This page collects calculated lattice parameters a for 12 crystals with the zinc-blende structure. The calculations used PBE as implemented in VASP. Only the mean atomic mass is not a calculated value. It is derived from the formula.

\begin{tabular}{lrr}
\hline
crystal & a (Å) & mean atomic mass (u) \\
\hline
KCl & 7.074 & 37.3 \\
CdCl & 6.576 & 73.9 \\
MoSb & 6.128 & 108.9 \\
AgCl & 6.052 & 71.7 \\
ReSb & 6.025 & 154.0 \\
TaBr & 5.825 & 130.4 \\
TiSi & 5.783 & 38.0 \\
PdGe & 5.646 & 89.5 \\
GaP & 5.505 & 50.3 \\
NiGe & 5.334 & 65.7 \\
InH & 5.216 & 57.9 \\
BeSe & 5.182 & 44.0 \\
\hline
\end{tabular}

- The mean atomic mass and the lattice parameter a show no clear relation in this table.
- Averaged over the 3 crystals that contain chlorine, the lattice parameter a is 6.567 Å. For the rest it is 5.627 Å.
- Across the table the lattice parameter a ranges from 5.182 Å for BeSe to 7.074 Å for KCl.